**Results for crystals of space group Pm that contain arsenic: volume per atom and net spin moment per atom**

The table lists volume per atom and net spin moment per atom for 7 crystals of space group Pm that contain arsenic. All values were calculated with PBE in VASP 6.6.1.

```
crystal	volume per atom (Å³)	net moment per atom (μB)
Cr3SbAs2	17.3	1.255
TaCr7Co4As12	15.0	0.635
MnCoSb2As2	18.8	0.339
VCr7Co4As12	14.8	0.139
Lu2Cr12As7	15.0	0.064
Fe2CoAs3	13.4	0.015
Li3Ni11As7	13.4	0.000
```

The volume per atom and the net spin moment per atom tend to go together. A larger volume per atom usually comes with a larger net spin moment per atom. One exception is MnCoSb2As2 against Cr3SbAs2. MnCoSb2As2 has the larger volume per atom (18.8 Å³ against 17.3 Å³), but its net spin moment per atom is smaller: 0.339 μB against 1.255 μB.